# Summary of density of states near the Fermi level and work function for films with (10-10) faces that contain platinum

The table lists the density of states near the Fermi level and work function of 10 films with (10-10) faces that contain platinum, calculated with PBE in CP2K.

```
crystal,crystal structure,film,DOS within 0.2 eV of the Fermi level (states/eV per atom),work function (eV)
Pt2Te3S(10-10),–,"14 Å, S at the surface",0.511,5.54
CuPt(10-10),R-3m,3.9 Å,0.908,5.36
Al3Pt2(10-10),–,"11 Å, Al at the surface",0.289,4.68
PtTe2(10-10),CdI2 type,10.5 Å,0.553,4.41
PtPb(10-10),NiAs type,7.6 Å,0.809,3.99
Pt3Te4S2(10-10),–,"10 Å, S at the surface",0.764,5.75
Al7Ga2Pt6(10-10),–,"11 Å, Ga at the surface",0.333,4.71
Pt2Te3Se(10-10),–,"14 Å, Se at the surface",0.426,5.30
PdPtSi(10-10),P-62m,22.4 Å,0.234,4.83
Pt3Te4Se2(10-10),–,"10 Å, Se at the surface",0.595,5.40
```

No consistent tendency linking the density of states near the Fermi level to the work function is observed in the table. The highest density of states near the Fermi level in the table is found for CuPt(10-10) (0.908 states/eV per atom), the lowest for PdPtSi(10-10) (0.234 states/eV per atom).